# How crystals of space group C2/m compare in refractive index, static permittivity, maximum zone-centre phonon frequency without LO shift and mean nearest-neighbour distance

For 6 crystals of space group C2/m, we calculate the refractive index, static permittivity, maximum zone-centre phonon frequency without LO shift and mean nearest-neighbour distance with PBEsol, running the calculations in the unnamed code, and collect the results in the table below.

```
crystal,long-wavelength refractive index,static relative permittivity,"max. phonon at Γ, no LO shift (cm⁻¹)",mean nearest-neighbour distance (Å)
Ba5SeS4,2.258,14.65,211,3.1654
Sc2O3,2.162,20.18,665,2.0236
CaC2,2.022,9.23,1886,1.6841
Mg5Zn2O7,1.943,13.67,570,2.0989
Ca2Nb2O7,1.902,11.36,865,1.9343
Lu2Si2O7,1.824,8.99,1080,1.7360
```

The ranking by maximum zone-centre phonon frequency without LO shift turns the ranking by mean nearest-neighbour distance completely upside down. The mean nearest-neighbour distance ranges from 1.6841 Å for CaC2 up to 3.1654 Å for Ba5SeS4.